**Table of volume per atom and minimum direct gap for crystals that contain strontium**

We calculated the volume per atom and minimum direct gap of 16 crystals that contain strontium. The method was AM05, and the program was SIESTA.

```
crystal             structure  volume per atom (Å³)  minimum direct gap (eV)
SrCl2                fluorite                28.426                     5.83
SrZnF4                 Cmc2_1                13.966                     5.01
Sr4IBr7                    Cm                39.501                     4.35
SrHfO3                   Imma                13.573                     4.03
SrHfO3                    R3m                13.831                     3.96
SrHfO3       cubic perovskite                13.881                     3.94
Sr2HfSnO6                I4/m                13.523                     3.92
BaSrHf2O6              P4/mmm                14.098                     3.81
Sr2ZrHfO6                Amm2                14.000                     3.77
SrH2                 fluorite                16.650                     2.79
Sr2ZrSnS2O4              I4/m                17.007                     2.53
SrTiO3                    R3m                11.911                     2.35
SrMgTeSe                  R3m                28.318                     1.92
SrCuBiS3                 Cmcm                22.324                     1.63
SrSnO3       cubic perovskite                13.716                     1.54
SrHfN2                   R-3m                14.079                     0.75
```

The minimum direct gap ranges from 0.75 eV for SrHfN2 to 5.83 eV for SrCl2. No clear pattern connects the minimum direct gap with the volume per atom in this table.